### Table of ionisation energy, electron affinity and band gap, films with (110) faces

Below, 9 films with (110) faces with their ionisation energy, electron affinity and band gap, each value calculated at the rSCAN level in GPAW 26.7.0. The structures had been relaxed with r2SCAN beforehand.

<table>
<tr><th>crystal</th><th>crystal structure</th><th>film</th><th>ionisation energy (eV)</th><th>electron affinity (eV)</th><th>band gap (eV)</th></tr>
<tr><td>Al3As2N(110)</td><td>–</td><td>12 Å, N at the surface</td><td>4.8</td><td>4.56</td><td>0.22</td></tr>
<tr><td>Al3SbAs2(110)</td><td>–</td><td>12 Å, Sb at the surface</td><td>5.0</td><td>4.28</td><td>0.72</td></tr>
<tr><td>HgSe(110)</td><td>zinc blende</td><td>8.7 Å</td><td>5.6</td><td>4.75</td><td>0.87</td></tr>
<tr><td>Al3As2P(110)</td><td>–</td><td>12 Å, P at the surface</td><td>5.7</td><td>4.33</td><td>1.36</td></tr>
<tr><td>GaP(110)</td><td>zinc blende</td><td>17.5 Å</td><td>5.6</td><td>4.27</td><td>1.37</td></tr>
<tr><td>AlAs(110)</td><td>zinc blende</td><td>8.1 Å</td><td>5.7</td><td>4.20</td><td>1.50</td></tr>
<tr><td>AgGaS2(110)</td><td>I-42d</td><td>12.0 Å</td><td>6.3</td><td>4.26</td><td>2.04</td></tr>
<tr><td>SnC(110)</td><td>zinc blende</td><td>8.9 Å, H-capped</td><td>4.7</td><td>2.63</td><td>2.07</td></tr>
<tr><td>NaLiSiH6(110)</td><td>F-43m</td><td>7.5 Å</td><td>4.9</td><td>2.74</td><td>2.12</td></tr>
</table>

Band gap and electron affinity run against each other here: a larger band gap mostly comes with a smaller electron affinity. HgSe(110) goes against this: its band gap is larger than that of Al3As2N(110) (0.87 eV against 0.22 eV), yet its electron affinity is larger (4.75 eV against 4.56 eV). Band gap ranges from 0.22 eV for Al3As2N(110) to 2.12 eV for NaLiSiH6(110).